# Values of maximum atomic spin moment and density of states near the Fermi level across point defects in crystals that contain copper

We report the calculated maximum atomic spin moment and density of states near the Fermi level of 6 point defects in crystals that contain copper. All values come from LDA runs in SIESTA. Before the calculations, each crystal structure was relaxed with r2SCAN.

| crystal | crystal structure | defect | max. spin moment of an atom (μB) | DOS within 0.4 eV of the Fermi level (states/eV per atom) |
|---|---|---|---|---|
| Mg6GaCu | Amm2 | Mn-doped, cell of 32 atoms | 3.6 | 0.38 |
| Cu | fcc | Cr-doped, cell of 27 atoms | 3.1 | 0.31 |
| CrCuSe2 | R3m | 14.3% Co | 3.0 | 0.40 |
| CuAu | P4/mmm | Co-doped, cell of 32 atoms | 1.6 | 0.38 |
| NiCu9 | P-6m2 | 11.1% Ag | 0.1 | 0.46 |
| Al3CoCuIr | P4mm | Si-doped, cell of 24 atoms | 0.0 | 0.35 |

The highest density of states near the Fermi level belongs to NiCu9 with 11.1% Ag (0.46 states/eV per atom), the lowest to Cr-doped Cu (0.31 states/eV per atom). The density of states near the Fermi level and the maximum atomic spin moment show no clear relation in this table.